# Crystals of three elements: band gap and minimum optical phonon frequency

What follows is a table of 10 crystals of three elements. The band gap and minimum optical phonon frequency given for each were calculated in SIESTA with PBEsol+D3.

| crystal | structure | band gap (eV) | min. optical phonon at Γ (cm⁻¹) |
|---|---|---|---|
| NaNO2 | Imm2 | 2.30 | 133.9 |
| ZnGeBr6 | R3 | 1.19 | 66.2 |
| GaAlAs2 | R3m | 0.94 | 61.2 |
| Al2SbP | P3m1 | 0.32 | 60.1 |
| In2HgS4 | I-4 | 1.10 | 59.1 |
| GaIn2As3 | Imm2 | 0.00 | 49.2 |
| GaIn2As3 | I-4m2 | 0.00 | 45.7 |
| GaInAs2 | P3m1 | 0.00 | 40.5 |
| In2SbAs | P-4m2 | 0.00 | 39.7 |
| AlAuO2 | P6_3/mmc | 0.71 | 36.8 |

If we separate the 5 crystals that contain arsenic from the rest, the mean band gap is 0.19 eV in the first group and 1.12 eV in the second. Crystals with a larger band gap tend to have a higher minimum optical phonon frequency as well, though the rule is not without exceptions. One departure from the rule is found in AlAuO2, whose band gap of 0.71 eV is larger than the 0.00 eV of GaIn2As3 (Imm2), while its minimum optical phonon frequency of 36.8 cm⁻¹ is lower than the 49.2 cm⁻¹ of GaIn2As3 (Imm2).